### A table of band gap and ionisation energy for films that contain phosphorus

The values in the table are the band gap and ionisation energy of 18 films that contain phosphorus, each calculated with r2SCAN in the unnamed plane-wave code. The structures used here had first been relaxed with PBE.

| crystal | crystal structure | film | band gap (eV) | ionisation energy (eV) |
|---|---|---|---|---|
| In5AsP4(100) | Imm2 | 6.4 Å | 0.92 | 5.4 |
| Al2AsP(010) | Cm | 4.0 Å | 2.42 | 6.1 |
| BaCaGa4P4(11-20) | P-3m1 | 7.9 Å | 0.30 | 3.4 |
| In2AsP(11-20) | R3m | 10.7 Å | 1.11 | 5.3 |
| Ga5AsP4(11-20) | R3m | 5.9 Å | 0.69 | 5.6 |
| Ga6Sb3AsP2(10-10) | P31m | 18.7 Å | 0.40 | 4.6 |
| In5As2P3(010) | Cm | 8.6 Å | 1.34 | 5.3 |
| GaIn4P5(11-20) | R3m | 4.2 Å | 2.13 | 5.7 |
| Ga5InAs3P3(10-10) | P31m | 18.1 Å | 1.33 | 5.2 |
| Al5P3N2(11-20) | R3m | 7.2 Å | 1.90 | 5.7 |
| Al3InSb2P2(010) | Cm | 8.4 Å | 1.38 | 5.4 |
| Li3PSe2S2(100) | P-42_1m | 6.2 Å | 2.80 | 6.2 |
| In2SbP(11-20) | P3m1 | 8.9 Å | 1.26 | 5.2 |
| Ga3InP4(11-20) | P3m1 | 5.9 Å | 1.37 | 5.8 |
| Cu2P2O7(110) | C2/m | 15.6 Å | 0.51 | 6.7 |
| In4P3N(11-20) | R3m | 10.2 Å | 0.74 | 5.4 |
| AlGaPN(11-20) | R3m | 8.7 Å | 0.40 | 4.8 |
| Cs4PBr(11-20) | R-3m | 9.4 Å | 0.25 | 1.8 |

The band gap and the ionisation energy tended to go up together in this table. Not every pair followed this tendency. Al3InSb2P2(010) had the larger band gap (1.38 eV against 0.51 eV for Cu2P2O7(110)), yet its ionisation energy was lower: 5.4 eV against 6.7 eV. Among these crystals, Cu2P2O7(110) had the highest ionisation energy, at 6.7 eV, and Cs4PBr(11-20) the lowest, at 1.8 eV.